Mean nearest-neighbour distance and electronic permittivity across a set of crystals that contain lanthanum

Using PBE in Quantum ESPRESSO 7.5, mean nearest-neighbour distance and electronic permittivity were calculated for 10 crystals that contain lanthanum, and the table gives the results.

<table>
<tr><th>crystal</th><th>structure</th><th>mean nearest-neighbour distance (Å)</th><th>electronic relative permittivity</th></tr>
<tr><td>LaBr3</td><td>P6_3/m</td><td>3.105</td><td>4.396</td></tr>
<tr><td>LaI3</td><td>P6_3/m</td><td>3.298</td><td>5.388</td></tr>
<tr><td>LaAlO3</td><td>cubic perovskite</td><td>2.067</td><td>4.800</td></tr>
<tr><td>La2MgTiO6</td><td>R-3</td><td>2.067</td><td>5.220</td></tr>
<tr><td>LaAlO3</td><td>I4/mcm</td><td>2.045</td><td>4.705</td></tr>
<tr><td>La2O3</td><td>P-3m1</td><td>2.446</td><td>4.740</td></tr>
<tr><td>LaAlO3</td><td>R-3c</td><td>2.038</td><td>4.693</td></tr>
<tr><td>LaCl3</td><td>P6_3/m</td><td>2.960</td><td>3.734</td></tr>
<tr><td>La2Se2S</td><td>P-6m2</td><td>2.926</td><td>5.914</td></tr>
<tr><td>LaAlO3</td><td>Imma</td><td>2.033</td><td>4.694</td></tr>
</table>

Of the crystals in the table, La2Se2S has the highest electronic permittivity, 5.914, and LaCl3 the lowest electronic permittivity, 3.734. Comparing the electronic permittivity with the mean nearest-neighbour distance row by row gives no clear pattern.